### Mean nearest-neighbour distance, formation energy and density across a set of crystals that contain nitrogen

These 10 crystals that contain nitrogen are listed with their mean nearest-neighbour distance, formation energy and density, which we calculated with PET-MAD-S 1.6+D3(BJ) in UPET.

| crystal | structure | mean nearest-neighbour distance (Å) | formation energy (eV/atom) | density (g/cm³) |
|---|---|---|---|---|
| HfPbN2 | P3m1 | 2.1116 | −0.80 | 9.0 |
| Y3Sc2InN6 | Pm | 2.2986 | −1.78 | 5.9 |
| Y2Sc3Ga2N7 | Imm2 | 2.1922 | −1.57 | 5.6 |
| YScN2 | Cm | 2.2876 | −2.13 | 5.2 |
| YAlGaN3 | Cc | 1.9522 | −1.40 | 5.0 |
| Si3GeSn2N8 | Pm | 1.7971 | −0.53 | 4.9 |
| Sc4AlN5 | C2/m | 2.1542 | −2.10 | 4.4 |
| MoGeN2F4 | Amm2 | 1.7621 | −1.64 | 3.8 |
| Al10GaBN12 | P1 | 1.8164 | −1.51 | 3.6 |
| ScAlN2 | Pna2_1 | 1.9267 | −1.81 | 3.5 |

As the density goes up, the mean nearest-neighbour distance mostly goes up with it. The trend fails for HfPbN2 and YScN2. HfPbN2 leads in density, 9.0 g/cm³ to 5.2 g/cm³, and yet its mean nearest-neighbour distance of 2.1116 Å is smaller than the 2.2876 Å of YScN2.